## Density of states near the Fermi level and work function of films that contain aluminium

This table collects calculated density of states near the Fermi level and work function for 12 films that contain aluminium, obtained with RPBE in VASP. Before these calculations, the structures were relaxed with PBEsol.

| crystal | crystal structure | film | DOS within 0.2 eV of the Fermi level (states/eV per atom) | work function (eV) |
|---|---|---|---|---|
| Al2CoNi(110) | P4/mmm | 8.0 Å | 0.631 | 4.69 |
| Al2CoRu(110) | P4/mmm | 10.3 Å | 0.783 | 4.66 |
| TiAlCoRh(110) | P4mm | 6.4 Å | 0.528 | 4.53 |
| TiAl3(100) | I4/mmm | 7.6 Å | 0.735 | 4.27 |
| AlAg(10-10) | R-3m | 6.7 Å | 0.309 | 4.14 |
| AlCu2Sn(10-10) | – | 7 Å, Al at the surface | 0.435 | 4.07 |
| Al3Cu2(010) | – | 9 Å, Al at the surface | 0.361 | 4.06 |
| Al2Cu2Sn(010) | – | 9 Å, Sn at the surface | 0.362 | 4.04 |
| Al2InCu2(010) | – | 9 Å, In at the surface | 0.364 | 3.82 |
| ScVAl2(110) | Pmmm | 6.9 Å | 1.265 | 3.76 |
| ScAl(110) | CsCl type | 16.6 Å | 0.549 | 3.62 |
| MgAl2Cu2(010) | – | 9 Å, Mg at the surface | 0.411 | 3.60 |

Among these crystals, the density of states near the Fermi level is highest for ScVAl2(110) (1.265 states/eV per atom) and lowest for AlAg(10-10) (0.309 states/eV per atom). In this set, the work function does not follow the density of states near the Fermi level in any clear way. The 5 crystals that contain copper have a mean density of states near the Fermi level of 0.387 states/eV per atom. The others have a mean density of states near the Fermi level of 0.686 states/eV per atom.